## Computed distance to the site's neighbours, change in volume per atom and maximum gap near the Fermi level for point defects in crystals that contain lutetium

For 7 point defects in crystals that contain lutetium, the distance to the site's neighbours, change in volume per atom and maximum gap near the Fermi level were calculated with PBEsol using GPAW, and the results are given in the following table.

| crystal | crystal structure | defect | mean distance to neighbours (Å) | change in volume (%) | max. gap near the Fermi level (eV) |
|---|---|---|---|---|---|
| LaLuO3 | Pnma | 8.33% Cl | 2.743 | 6.813 | 3.737 |
| LuBO3 | R-3c | 25% Zn | 1.823 | 3.797 | 3.709 |
| Lu2O3 | P-3m1 | Pb-doped, −1.5% biaxial strain in the (0001) plane, cell of 30 atoms | 2.423 | 1.291 | 2.862 |
| LuYTa2O8 | C2 | 12.5% F | 2.113 | 0.956 | 3.366 |
| Lu2MgS4 | spinel | Au-doped, cell of 28 atoms | 2.470 | -0.343 | 1.157 |
| LuScTi2O7 | C2 | 25% V | 1.810 | -0.681 | 2.725 |
| LuSF | R-3m | 12.5% Zr | 2.595 | -1.625 | 1.632 |

The table showed a tendency for the maximum gap near the Fermi level to be larger in crystals where the change in volume per atom was larger. Compared with LuYTa2O8 with 12.5% F, Pb-doped Lu2O3 had a larger change in volume per atom, 1.291 % against 0.956 %, and yet a smaller maximum gap near the Fermi level, 2.862 eV against 3.366 eV, contrary to the tendency. Of the crystals in the table, LaLuO3 with 8.33% Cl had the largest maximum gap near the Fermi level, at 3.737 eV, and Au-doped Lu2MgS4 the smallest, at 1.157 eV.